Listed are 13 crystals of space group R3m with their volume per atom, density of states near the Fermi level and formation energy, as calculated in VASP 6.6.1 with PBE. The mean atomic mass was derived from the formula alone.

\begin{tabular}{lrrrr}
\hline
crystal & volume per atom (Å³) & mean atomic mass (u) & DOS within 0.2 eV of the Fermi level (states/eV per atom) & formation energy (eV/atom) \\
\hline
AlSbAsN & 21.011 & 59.42 & 0.056 & 0.371 \\
Ga3In2Sb4P & 30.685 & 95.68 & 0.087 & -0.109 \\
GaInSb2N4 & 16.184 & 60.51 & 0.177 & 0.472 \\
InBSb2 & 26.789 & 92.29 & 0.210 & 0.432 \\
ZrHf3CN3 & 12.026 & 85.09 & 0.286 & -1.605 \\
TaNbCN & 11.129 & 74.97 & 0.291 & -0.840 \\
CuBiTe2 & 33.697 & 131.93 & 0.300 & -0.001 \\
TaVMo2C4 & 10.314 & 58.98 & 0.510 & -0.223 \\
CuSbS2 & 22.652 & 62.36 & 0.542 & -0.020 \\
HfTi2Ta2Si5 & 17.258 & 77.65 & 0.563 & -0.310 \\
CdSnTe3 & 30.870 & 122.78 & 0.575 & -0.167 \\
HfTaSiC & 14.840 & 99.88 & 0.603 & -0.556 \\
MgCu4O5 & 11.757 & 35.85 & 1.000 & -0.867 \\
\hline
\end{tabular}

The largest volume per atom was found for CuBiTe2, at 33.697 Å³. The smallest volume per atom was that of TaVMo2C4, at 10.314 Å³. On the whole, a larger volume per atom went with a higher mean atomic mass in this table. The comparison of AlSbAsN with ZrHf3CN3 ran the other way. With 21.011 Å³ against 12.026 Å³, AlSbAsN had the larger volume per atom, yet its mean atomic mass of 59.42 u was lower than the 85.09 u of ZrHf3CN3. Likewise, CuSbS2 had a larger volume per atom than HfTaSiC (22.652 Å³ against 14.840 Å³), while the mean atomic mass of CuSbS2 (62.36 u) was lower than that of HfTaSiC (99.88 u). Averaged over the 4 crystals that contain carbon, the volume per atom was 12.077 Å³. For the rest it was 23.434 Å³.

The densities here are probably slightly too low, since PBE usually gives volumes slightly larger than measured.